### Calculated product of resistivity and mean free path, volume per atom, Fermi velocity and maximum atomic spin moment for crystals of space group Cmmm

Each row is one of 6 crystals of space group Cmmm. The columns give product of resistivity and mean free path, volume per atom, Fermi velocity and maximum atomic spin moment. Every value was calculated with PBEsol, using VASP 6.6.1.

```
crystal  resistivity × mean free path (×10⁻¹⁶ Ω m²)  volume per atom (Å³)  mean Fermi velocity (×10⁵ m/s)  max. spin moment of an atom (μB)
Ni3Pd                                           4.5                  11.6                           2.409                             0.727
Ni3Pt                                           5.0                  11.7                           2.405                             0.753
Ni2PdPt                                         5.1                  12.7                           2.591                             0.712
Co3Pd                                           5.6                  11.6                           2.859                             1.736
Co2NiPd                                         6.0                  11.6                           3.090                             1.756
FeNi2Pt                                         7.3                  12.0                           2.725                             2.904
```

No crystal here exceeds Co2NiPd in Fermi velocity, at 3.090 ×10⁵ m/s. None falls below Ni3Pt, at 2.405 ×10⁵ m/s. Sorting by Fermi velocity roughly sorts by product of resistivity and mean free path too. The crystals with a higher Fermi velocity mostly show a larger product of resistivity and mean free path. Compare Ni3Pd with Ni3Pt. The Fermi velocity of Ni3Pd is higher, at 2.409 ×10⁵ m/s against 2.405 ×10⁵ m/s. The product of resistivity and mean free path of Ni3Pd is smaller, at 4.5 ×10⁻¹⁶ Ω m² against 5.0 ×10⁻¹⁶ Ω m². This breaks the trend.